For each of 12 crystals of three elements, the table gives the effective electron mass and band gap, computed with BLYP using the VASP code. Each structure had first been relaxed with PBE, a separate method from that used for the calculations themselves.

| crystal | electron mass (mₑ) | band gap (eV) |
|---|---|---|
| OsSbP (Pmn2_1) | 0.651 | 0.37 |
| LiBiO3 (R-3c) | 0.550 | 0.56 |
| GaCuS2 (I-42d) | 0.123 | 0.67 |
| AlB6Sb7 (R3) | 0.363 | 0.91 |
| SiSn3O8 (Cmmm) | 0.215 | 1.15 |
| TiSiC2 (P6_3mc) | 0.727 | 1.26 |
| HfGeO4 (Cmmm) | 0.339 | 1.54 |
| Ti3Si3N8 (P-6) | 1.263 | 1.91 |
| Al3AsN2 (Cmc2_1) | 0.354 | 2.05 |
| Zr3Si3N8 (P-6) | 0.494 | 2.19 |
| Hf3Si3N8 (P-6) | 0.451 | 2.34 |
| LaScO3 (I4/mcm) | 1.028 | 3.46 |

- For effective electron mass, Ti3Si3N8 sits at the upper end of the table with 1.263 mₑ and GaCuS2 at the lower end with 0.123 mₑ.
- In this table, the band gap does not rise or fall in any consistent way with the effective electron mass.
- Where only one element changes, going down a group of the periodic table, the effective electron mass drops each time (Ti3Si3N8 1.263 mₑ, Zr3Si3N8 0.494 mₑ, Hf3Si3N8 0.451 mₑ).

BLYP generally underestimates band gaps compared with measured values.